Crystals of space group I4/mmm that contain nitrogen and their calculated band gap, lattice parameter c and volume per atom

The following table summarises the band gap, lattice parameter c and volume per atom obtained so far for 8 crystals of space group I4/mmm that contain nitrogen. Every value comes from a calculation with TPSS, run in VASP.

| crystal | band gap (eV) | c (Å) | volume per atom (Å³) |
|---|---|---|---|
| Ba2CaN2 | 0.00 | 15.4852 | 25.83 |
| GaIn2N3 | 0.00 | 13.6096 | 11.92 |
| Sc2GaN3 | 0.49 | 13.2615 | 10.99 |
| Ba2ZnN2 | 0.52 | 12.9797 | 22.55 |
| Sr2ZnN2 | 0.75 | 12.8567 | 19.19 |
| Ca2ZnN2 | 0.71 | 12.6042 | 16.19 |
| Al2GaN3 | 2.66 | 12.4001 | 8.80 |
| Ba2BeN2 | 0.85 | 12.1681 | 20.45 |

There is a general tendency for the lattice parameter c to be smaller where the band gap is larger, even if not every crystal follows it. The comparison between Sr2ZnN2 and Ca2ZnN2 runs the other way. Although the band gap of Sr2ZnN2 is larger, at 0.75 eV against 0.71 eV, its lattice parameter c is larger, at 12.8567 Å against 12.6042 Å. Of all the entries, Ba2CaN2 shows the largest lattice parameter c, namely 15.4852 Å, and Ba2BeN2 the smallest, namely 12.1681 Å.